Here we have 9 tungsten-doped crystals, and for each one the table lists the change in volume per atom, distance to the site's neighbours and substitution energy, all calculated with PBE+D3(BJ) in GPAW.

```
crystal   crystal structure                     defect  change in volume (%)  mean distance to neighbours (Å)  substitution energy (eV)
NbMoSe4               P-6m2  W-doped, cell of 24 atoms                 0.343                             2.54                     0.348
NbMo3Se8               Imm2  W-doped, cell of 24 atoms                 0.189                             2.54                     0.347
MoTeS                P6_3mc  W-doped, cell of 24 atoms                 0.116                             2.56                     0.392
MoS2               P6_3/mmc  W-doped, cell of 24 atoms                 0.111                             2.40                     0.143
Mo2Se3S                P3m1  W-doped, cell of 24 atoms                 0.094                             2.52                     0.351
MoTeSe                P-6m2  W-doped, cell of 24 atoms                 0.068                             2.70                     0.602
VSbSe4                P-6m2  W-doped, cell of 24 atoms                −0.244                             2.55                     0.743
Ti2Se3S                P3m1  W-doped, cell of 24 atoms                −1.210                             2.53                     1.843
ZrCl3              P6_3/mcm  W-doped, cell of 24 atoms                −1.943                             2.46                     4.905
```

As a rough rule in this table, a higher substitution energy goes along with a smaller change in volume per atom, with some exceptions. Take W-doped NbMoSe4 and W-doped MoS2, though. The substitution energy of W-doped NbMoSe4 is higher, 0.348 eV to 0.143 eV, but its change in volume per atom, at 0.343 %, is larger than the 0.111 % of W-doped MoS2. Of all the crystals here, W-doped NbMoSe4 gives the largest change in volume per atom, 0.343 %, and W-doped ZrCl3 the smallest change in volume per atom, −1.943 %.